## The minimum optical phonon frequency and lattice parameter a of crystals with the Heusler structure

The 9 crystals with the Heusler structure in the table below were calculated with SevenNet-0 in SevenNet, and for each we give the minimum optical phonon frequency and lattice parameter a.

| crystal | min. optical phonon at Γ (cm⁻¹) | a (Å) |
|---|---|---|
| LiSc2Rh | 46 | 6.5766 |
| LiSc2Ir | 73 | 6.5485 |
| LiSc2Co | 73 | 6.4654 |
| BeAgPt2 | 77 | 6.1875 |
| Ru2SiGe | -63 | 5.9942 |
| NbAlFe2 | 153 | 5.9244 |
| AlFe2Mo | 123 | 5.8513 |
| Co2ReSi | 127 | 5.7263 |
| MnFe2Ge | 161 | 5.7031 |

Broadly, where the minimum optical phonon frequency is higher, the lattice parameter a is smaller. One exception is given by LiSc2Ir and Ru2SiGe: the minimum optical phonon frequency is higher for LiSc2Ir (73 cm⁻¹) than for Ru2SiGe (-63 cm⁻¹), while the lattice parameter a is larger for LiSc2Ir (6.5485 Å) than for Ru2SiGe (5.9942 Å). The minimum optical phonon frequency ranges from -63 cm⁻¹ for Ru2SiGe to 161 cm⁻¹ for MnFe2Ge.

We list imaginary phonon frequencies as negative numbers in the table. Any negative entry therefore shows that the structure is unstable in this form.